The table lists the distance to the site's neighbours and change in volume per atom of 13 lead-doped crystals, calculated with PBE in GPAW 26.7.0.

| crystal | crystal structure | defect | mean distance to neighbours (Å) | change in volume (%) |
|---|---|---|---|---|
| AlN | wurtzite | Pb-doped, −1.5% biaxial strain in the (0001) plane, cell of 36 atoms | 2.2283 | 2.3 |
| AlAgO2 | R-3m | Pb-doped, cell of 28 atoms | 2.3325 | 2.4 |
| InCuGeS4 | I-4 | Pb-doped, cell of 35 atoms | 2.7411 | 2.2 |
| Zn2AlCuSe4 | I-42m | Pb-doped, cell of 32 atoms | 2.7889 | 3.1 |
| V3Al | Pm-3n | Pb-doped, cell of 32 atoms | 2.8275 | 1.9 |
| AlInAs2 | P-4m2 | Pb-doped, +3% biaxial strain in the (001) plane, cell of 32 atoms | 2.8298 | 1.9 |
| Ga2SbAs | P-4m2 | Pb-doped, cell of 32 atoms | 2.8491 | 2.7 |
| Al2GaInSb2As2 | Pm | Pb-doped, +1.2% biaxial strain in the (001) plane, cell of 32 atoms | 2.8864 | 0.8 |
| GaSb | zinc blende | Pb-doped, cell of 32 atoms | 2.9465 | 2.6 |
| LiScSn | half-Heusler | Pb-doped, cell of 24 atoms | 3.0033 | 4.6 |
| Li3Al2 | R-3m | Pb-doped, cell of 35 atoms | 3.0299 | 2.0 |
| BiSeI | Pnma | Pb-doped, cell of 24 atoms | 3.0530 | 0.6 |
| Li2CdSiGe2 | R3m | Pb-doped, cell of 24 atoms | 3.1092 | 5.5 |

Within this set, the distance to the site's neighbours cannot be inferred from the change in volume per atom, as no clear relation between them is seen. The largest distance to the site's neighbours in the table is found for Pb-doped Li2CdSiGe2 (3.1092 Å), the smallest for Pb-doped AlN (2.2283 Å).